**Calculated mean nearest-neighbour distance, formation energy and maximum zone-centre phonon frequency without LO shift of crystals of space group Pm**

For 12 crystals of space group Pm, mean nearest-neighbour distance, formation energy and maximum zone-centre phonon frequency without LO shift were calculated with UPET 0.3.1 at the PET-OMat-S level, and the results are collected below. Mean atomic masses were taken from the formulas, not from the calculations.

| crystal | mean nearest-neighbour distance (Å) | formation energy (eV/atom) | max. phonon at Γ, no LO shift (cm⁻¹) | mean atomic mass (u) |
|---|---|---|---|---|
| ZnAl2FeNi2 | 2.469 | -0.403 | 359.84 | 49 |
| AlFe3AuB7 | 1.925 | -0.009 | 828.67 | 39 |
| ZrSi4GeN8 | 1.772 | -0.938 | 1036.62 | 28 |
| Ni2PdRuSi2Ge2 | 2.381 | -0.391 | 379.11 | 66 |
| TaW5N6 | 2.199 | -0.380 | 585.62 | 99 |
| NiPt7Si7Ge | 2.409 | -0.609 | 415.34 | 106 |
| PtRuSiGe | 2.445 | -0.505 | 394.87 | 99 |
| In8Sb5As3 | 2.753 | -0.146 | 196.31 | 110 |
| Pt2Ir2SiGe3 | 2.475 | -0.489 | 374.22 | 128 |
| Co2Ag3PdSn2 | 2.682 | 0.081 | 190.89 | 98 |
| GaInSbN | 2.189 | 0.084 | 658.04 | 80 |
| ZrTi2TaSi4 | 2.519 | -0.726 | 432.08 | 60 |

- At 1036.62 cm⁻¹, the maximum zone-centre phonon frequency without LO shift of ZrSi4GeN8 is the highest in the set, while Co2Ag3PdSn2 comes lowest with 190.89 cm⁻¹.
- In general, the mean nearest-neighbour distance is smaller where the maximum zone-centre phonon frequency without LO shift is higher, with some exceptions.
- Against this trend, ZrTi2TaSi4 has a higher maximum zone-centre phonon frequency without LO shift than Ni2PdRuSi2Ge2 (432.08 cm⁻¹ and 379.11 cm⁻¹), but its mean nearest-neighbour distance of 2.519 Å is larger than the 2.381 Å of Ni2PdRuSi2Ge2.
- Of the crystals listed, 3 contain nitrogen. Their mean maximum zone-centre phonon frequency without LO shift is 760.09 cm⁻¹, while the remaining ones average 396.81 cm⁻¹.